## Computed Poisson's ratio, maximum zone-centre phonon frequency without LO shift and estimated Vickers hardness for crystals of space group R3m

This table covers 19 crystals of space group R3m. It shows the Poisson's ratio, maximum zone-centre phonon frequency without LO shift and estimated Vickers hardness of each. The values were computed with PET-MAD-S 1.6, using UPET 0.3.1.

| crystal | Poisson's ratio | max. phonon at Γ, no LO shift (cm⁻¹) | estimated Vickers hardness (GPa) |
|---|---|---|---|
| In4Sb2PN | 0.3495 | 515 | 2.77 |
| In5As3P2 | 0.3086 | 323 | 3.93 |
| In5SbAs3P | 0.3056 | 312 | 3.66 |
| Si4GeSn5 | 0.2930 | 397 | 3.99 |
| GaIn4As2P3 | 0.2918 | 335 | 4.54 |
| AlIn3Sb2As2 | 0.2910 | 360 | 3.71 |
| InAlN2 | 0.2899 | 732 | 12.48 |
| GaIn6Sb7 | 0.2888 | 205 | 3.28 |
| Al4P3N | 0.2754 | 706 | 7.69 |
| InBP2 | 0.2637 | 718 | 7.48 |
| AlInB2As4 | 0.2623 | 655 | 7.04 |
| Ga3In2P5 | 0.2621 | 380 | 6.16 |
| Ga4InAs4N | 0.2567 | 576 | 6.31 |
| Ga5Sb3P2 | 0.2482 | 358 | 5.26 |
| Al3Ga4As7 | 0.2470 | 382 | 6.04 |
| Al3Ga4N7 | 0.2449 | 814 | 18.02 |
| Si9Ge5 | 0.2429 | 492 | 7.59 |
| GaBSbAs | 0.2096 | 615 | 8.80 |
| AlB4As2P3 | 0.1765 | 746 | 15.18 |

The maximum zone-centre phonon frequency without LO shift ranges from 205 cm⁻¹ to 814 cm⁻¹. The low end is GaIn6Sb7. The high end is Al3Ga4N7. The maximum zone-centre phonon frequency without LO shift mostly grows with the estimated Vickers hardness. A few crystals may break this pattern. GaIn4As2P3 and In4Sb2PN go against this tendency. GaIn4As2P3 has the higher estimated Vickers hardness, 4.54 GPa against 2.77 GPa. Yet its maximum zone-centre phonon frequency without LO shift is lower, 335 cm⁻¹ against 515 cm⁻¹. Another exception follows from GaBSbAs and InBP2. For GaBSbAs, the estimated Vickers hardness is 8.80 GPa. For InBP2, it is 7.48 GPa. So GaBSbAs has the higher estimated Vickers hardness. The maximum zone-centre phonon frequency without LO shift of GaBSbAs, however, is lower: 615 cm⁻¹ against 718 cm⁻¹. Split the table by whether the crystals contain boron. The 4 that do have a mean maximum zone-centre phonon frequency without LO shift of 684 cm⁻¹. The rest have 459 cm⁻¹.